Defect formation energy and maximum gap near the Fermi level computed for a set of point defects in crystals that contain phosphorus

This table records the defect formation energy and maximum gap near the Fermi level obtained for 16 point defects in crystals that contain phosphorus. All values were calculated with PBEsol in VASP 6.6.1.

```
crystal       crystal structure                                                defect  defect formation energy (eV)  max. gap near the Fermi level (eV)
KPH2SO3                      Cm             O vacancy (next to 1 H), cell of 31 atoms                         3.693                                4.62
Mg2AlInP2O10               P2_1            O vacancy (site 7 of 10), cell of 31 atoms                         3.941                                2.68
AlGa2P3                   I-4m2                      O interstitial, cell of 31 atoms                        -1.939                                1.48
GaAlP2                    P-4m2                   Al-on-Ga antisite, cell of 32 atoms                        -0.345                                1.47
Al3Ga2InP6                   Cm     In-on-Ga antisite (site 2 of 2), cell of 36 atoms                         0.523                                1.36
AlGa2InP4                 P-4m2                   In-on-Ga antisite, cell of 32 atoms                         0.472                                1.27
AlGa2As2P                  Imm2                   Ga-on-Al antisite, cell of 30 atoms                         0.278                                1.19
SrZn2P2                   P-3m1                          Sr vacancy, cell of 29 atoms                         4.378                                0.74
GaIn2P3                    P3m1                   In-on-Ga antisite, cell of 24 atoms                         0.228                                0.65
Al4Sb3P                   P-43m                     Al interstitial, cell of 33 atoms                         1.397                                0.57
AlGaIn4P6                    Cm            In vacancy (site 2 of 4), cell of 35 atoms                         4.042                                0.43
Ga2In3As2P3                 R3m  As vacancy (next to 1 Ga and 3 In), cell of 29 atoms                         1.891                                0.30
FePI                     Pmn2_1                     Cu interstitial, cell of 25 atoms                         1.316                                0.26
Al5SbAs3P                   R3m     Sb-on-Al antisite (site 5 of 5), cell of 70 atoms                         2.374                                0.26
CuP2                     P2_1/c             P vacancy (4-fold site), cell of 23 atoms                         2.434                                0.25
GaIn5P6                    P3m1                     In interstitial, cell of 37 atoms                         2.584                                0.22
```

No clear relation between defect formation energy and maximum gap near the Fermi level was seen in this table. Of all entries, the maximum gap near the Fermi level of the O vacancy in KPH2SO3 was largest (4.62 eV), and that of the In interstitial in GaIn5P6 was smallest (0.22 eV). All defects were treated as neutral. Their energies referred to atoms exchanged with the pure elements.